**Maximum atomic spin moment, change in volume per atom and substitution energy of nickel-doped crystals**

The table below lists the maximum atomic spin moment, change in volume per atom and substitution energy of 12 nickel-doped crystals, all calculated with PBEsol in the unnamed code.

| crystal | crystal structure | defect | max. spin moment of an atom (μB) | change in volume (%) | substitution energy (eV) |
|---|---|---|---|---|---|
| MnPt3 | Cu3Au type | Ni-doped, cell of 32 atoms | 3.76 | -0.9 | 0.32 |
| MnSb | NiAs type | Ni-doped, cell of 32 atoms | 2.82 | -1.7 | -0.53 |
| Fe11Si5 | Pm-3m | Ni-doped, cell of 32 atoms | 2.61 | 0.5 | 0.02 |
| Co | hcp | Ni-doped, cell of 36 atoms | 1.67 | 0.0 | -0.05 |
| GaN | wurtzite | Ni-doped, cell of 36 atoms | 1.60 | -0.2 | 3.40 |
| ZnO | zinc blende | Ni-doped, cell of 54 atoms | 1.53 | -0.1 | 2.48 |
| Li2O | Pnma | Ni-doped, cell of 48 atoms | 0.87 | 0.9 | 3.81 |
| LaAlO3 | R-3c | Ni-doped, cell of 70 atoms | 0.75 | 0.2 | 6.49 |
| TiAlCo2 | Heusler | Ni-doped, cell of 32 atoms | 0.70 | 0.2 | 0.12 |
| HfCo2 | cubic Laves | Ni-doped, cell of 24 atoms | 0.47 | 0.5 | -0.13 |
| Co2Si | Pnma | Ni-doped, cell of 24 atoms | 0.40 | 0.3 | -0.11 |
| FeSi | CsCl type | Ni-doped, cell of 32 atoms | 0.30 | 0.6 | 0.99 |

The maximum atomic spin moment runs from 0.30 μB for Ni-doped FeSi up to 3.76 μB for Ni-doped MnPt3. Maximum atomic spin moment and change in volume per atom tend to move in opposite directions here. The crystals with a larger maximum atomic spin moment mostly show a smaller change in volume per atom. Compare Ni-doped Li2O and Ni-doped Co2Si: Ni-doped Li2O has a maximum atomic spin moment of 0.87 μB and Ni-doped Co2Si one of 0.40 μB, so Ni-doped Li2O has the larger maximum atomic spin moment. Its change in volume per atom is larger, though: 0.9 % for Ni-doped Li2O, 0.3 % for Ni-doped Co2Si. For the 4 crystals that contain cobalt, the maximum atomic spin moment averages 0.81 μB. The others average 1.78 μB.

For the defect energies, atoms are exchanged with the pure elements, and the defects carry no charge.